We start from a table of 14 crystals that contain bismuth. The columns give the formation energy, minimum optical phonon frequency and volume per atom, which were obtained from SevenNet-0 calculations run in SevenNet.

```
crystal	structure	formation energy (eV/atom)	min. optical phonon at Γ (cm⁻¹)	volume per atom (Å³)
LuAlBi2O6	P4/mmm	-1.950	-251.2	13.0
TiPbBi2O6	Pmm2	-1.676	-179.1	17.5
GeBi2Te3S	Imm2	-0.101	-142.7	32.8
Ge3Bi2Te3Se3	C2/m	-0.176	-123.7	29.7
Sr2TaBiO6	Amm2	-2.431	-77.3	17.5
CuBiF4	R-3m	-1.795	-74.0	14.8
Mg3Bi2	Pn-3m	-0.107	-50.1	32.3
Bi4AsTe4I	C2/m	-0.226	11.7	35.8
TaPb2BiO6	Amm2	-1.741	30.7	17.7
GaInBi2O6	P-6m2	-1.443	45.7	14.8
CuBiO3	R-3c	-0.814	48.0	14.2
BiSb	R3m	-0.002	69.1	34.1
LiSn2BiO6	R3	-1.591	116.1	13.0
Al3BiO6	R3	-2.472	118.1	10.2
```

Of all the crystals listed, BiSb has the highest formation energy, -0.002 eV/atom, while Al3BiO6 has the lowest, -2.472 eV/atom. In most rows, the formation energy is higher when the volume per atom is larger. This is a tendency rather than a strict rule. A departure from this is found for Sr2TaBiO6 and LiSn2BiO6. Although the volume per atom of Sr2TaBiO6 is larger (17.5 Å³ versus 13.0 Å³), its formation energy is lower (-2.431 eV/atom versus -1.591 eV/atom). Splitting the table helps here. The 8 crystals that contain oxygen average -1.765 eV/atom in formation energy, while the rest average -0.401 eV/atom. Before going on, check the phonon frequencies for negative values. A negative value here means the frequency is imaginary, and that in turn means the structure is not stable in this form.